Each of the 11 films with (001) faces below appears with its surface energy, mean nearest-neighbour distance and density of states near the Fermi level, computed with PBEsol in Quantum ESPRESSO.

| crystal | crystal structure | film | surface energy (J/m²) | mean nearest-neighbour distance (Å) | DOS within 0.2 eV of the Fermi level (states/eV per atom) |
|---|---|---|---|---|---|
| NaHg(001) | Cmcm | 7.7 Å | 0.34 | 3.04 | 0.3 |
| In4Au(001) | Ccce | 12.8 Å | 0.73 | 2.79 | 0.5 |
| AuPt3(001) | C2/c | 6.9 Å | 1.67 | 2.74 | 1.6 |
| Al2Cu3(001) | C2/m | 12.7 Å | 1.68 | 2.48 | 0.3 |
| CoCu(001) | P2/m | 22.3 Å | 1.97 | 2.42 | 0.9 |
| FeCo5(001) | P2/m | 6.0 Å | 2.51 | 2.43 | 1.0 |
| TiSi(001) | Pnma | 19.9 Å | 2.71 | 2.46 | 0.6 |
| IrO2(001) | rutile | 4.7 Å | 2.93 | 1.90 | 1.0 |
| FeCo2(001) | I4/mmm | 21.3 Å | 3.11 | 2.44 | 1.0 |
| TaW2(001) | Fmmm | 13.5 Å | 3.50 | 2.71 | 0.6 |
| TiTa2C3(001) | Immm | 9.3 Å | 4.04 | 2.15 | 0.3 |

- At 4.04 J/m², the surface energy of TiTa2C3(001) is the highest in the table, while NaHg(001) has the lowest, 0.34 J/m².
- Across the table, mean nearest-neighbour distance and surface energy tend to move in opposite directions: where the mean nearest-neighbour distance is larger, the surface energy is mostly lower.
- For TaW2(001) and CoCu(001), the tendency is reversed. Although TaW2(001) has the larger mean nearest-neighbour distance (2.71 Å against 2.42 Å), its surface energy of 3.50 J/m² is higher than that of CoCu(001), 1.97 J/m².